A table of point defects in crystals that contain chromium with change in volume per atom, substitution energy and distance to the site's neighbours

This table lists 6 point defects in crystals that contain chromium. For each one it gives the change in volume per atom, substitution energy and distance to the site's neighbours. All values were calculated with HSE06 in the unnamed code.

| crystal | crystal structure | defect | change in volume (%) | substitution energy (eV) | mean distance to neighbours (Å) |
|---|---|---|---|---|---|
| NbCr2 | cubic Laves | Fe-doped, cell of 24 atoms | -0.58 | 0.56 | 2.43 |
| Cr3Rh | Pm-3n | Cu-doped, cell of 32 atoms | -0.54 | 0.53 | 2.46 |
| TaCr2 | cubic Laves | Mn-doped, cell of 24 atoms | -0.37 | 0.89 | 2.42 |
| CrRh3 | Cu3Au type | Mo-doped, cell of 32 atoms | -0.03 | -0.48 | 2.67 |
| Cr23C6 | Fm-3m | V-doped, cell of 29 atoms | 0.52 | -1.67 | 2.57 |
| TiCr2 | cubic Laves | Mo-doped, cell of 24 atoms | 1.73 | -0.72 | 2.47 |

- Which crystal has the largest change in volume per atom? That's Mo-doped TiCr2, at 1.73 %. The smallest belongs to Fe-doped NbCr2, at -0.58 %.
- Put the substitution energy next to the change in volume per atom. Mostly, when one goes up, the other goes down.
- But look at Mn-doped TaCr2 and Fe-doped NbCr2. Mn-doped TaCr2 has the higher substitution energy, 0.89 eV against 0.56 eV. Yet its change in volume per atom is larger: -0.37 % against -0.58 %.